## Calculated volume per atom, effective hole mass and band gap for crystals that contain oxygen

This entry records volume per atom, effective hole mass and band gap of 18 crystals that contain oxygen. The values were calculated with r2SCAN, using VASP 6.6.1.

| crystal | structure | volume per atom (Å³) | hole mass (mₑ) | band gap (eV) |
|---|---|---|---|---|
| MoPb2O5 | C2/m | 17.480 | 2.036 | 3.07 |
| Hf2SnPbO6 | Amm2 | 14.151 | 0.602 | 2.71 |
| YZrNO2 | Pmma | 13.948 | 0.519 | 1.31 |
| Ba2CaB2O6 | R-3m | 13.866 | 1.606 | 4.99 |
| Sr2TiO4 | I4/mmm | 13.663 | 1.497 | 2.43 |
| SrHf2Si6PbO18 | P312 | 13.617 | 1.940 | 4.57 |
| TiSn2Pb3O9 | Pm | 13.445 | 0.837 | 2.38 |
| Sr3ZrHfTiO9 | Amm2 | 13.396 | 1.426 | 3.04 |
| ScNbO4 | I-4m2 | 13.206 | 2.445 | 2.51 |
| LaYAl2O6 | P-3m1 | 12.600 | 1.775 | 4.15 |
| Ta4Ag2O11 | R-3c | 12.168 | 2.066 | 2.82 |
| MgO | P6_3mc | 11.807 | 1.143 | 4.32 |
| LuYSc2Ta4O16 | C2 | 11.586 | 2.095 | 4.30 |
| AlAuO2 | R-3m | 11.125 | 0.434 | 0.94 |
| NaTaO2 | P6_3/mmc | 10.845 | 0.661 | 1.84 |
| Al2Ga2SiO8 | Cm | 10.012 | 3.726 | 4.13 |
| SiGe2SnO8 | C2/c | 9.592 | 1.351 | 2.63 |
| ZnGeO3 | R3c | 9.528 | 2.459 | 2.38 |

The volume per atom ranged from 9.528 Å³ for ZnGeO3 to 17.480 Å³ for MoPb2O5. In this set, volume per atom and effective hole mass appeared unrelated. TiSn2Pb3O9 and ScNbO4 had nearly the same volume per atom (13.445 Å³ and 13.206 Å³) but clearly different effective hole mass: 0.837 mₑ against 2.445 mₑ.